Degree of spin polarisation near the Fermi level and net spin moment per atom calculated for crystals that contain boron

The following table gives degree of spin polarisation near the Fermi level and net spin moment per atom for 11 crystals that contain boron. The values were obtained with PBE, as implemented in GPAW. The crystal structures were relaxed beforehand with PBEsol. The mean atomic mass is not a calculated result but follows directly from the formula.

\begin{tabular}{lrrr}
\hline
crystal & degree of spin polarisation (\%) & mean atomic mass (u) & net moment per atom (μB) \\
\hline
AlFe3B (Pm-3m) & 67.2 & 41.07 & 0.813 \\
MnFeB2 (P2\_1/m) & 52.8 & 33.10 & 0.769 \\
FeCo2NiB2 (Fmm2) & 48.4 & 42.34 & 0.678 \\
FeCo2NiB2 (Cm) & 46.0 & 42.34 & 0.631 \\
FeB (Cmcm) & 51.0 & 33.33 & 0.587 \\
MnCo2NiB2 (Cm) & 24.6 & 42.19 & 0.561 \\
FeNiB2 (Amm2) & 8.6 & 34.04 & 0.251 \\
CoNiB (Fmmm) & 19.9 & 42.81 & 0.207 \\
VMnAl2B2 (Amm2) & 31.6 & 30.24 & 0.113 \\
MnFeB8 (P2/m) & 11.1 & 19.73 & 0.046 \\
FePt3B4 (Cm) & 20.9 & 85.54 & 0.041 \\
\hline
\end{tabular}

In general, the degree of spin polarisation near the Fermi level is higher where the net spin moment per atom is larger. The tendency fails for FeNiB2 and FePt3B4. Although FeNiB2 has the larger net spin moment per atom, 0.251 μB against 0.041 μB, its degree of spin polarisation near the Fermi level of 8.6 % is lower than the 20.9 % of FePt3B4. The highest degree of spin polarisation near the Fermi level belongs to AlFe3B (67.2 %). The lowest belongs to FeNiB2 (8.6 %).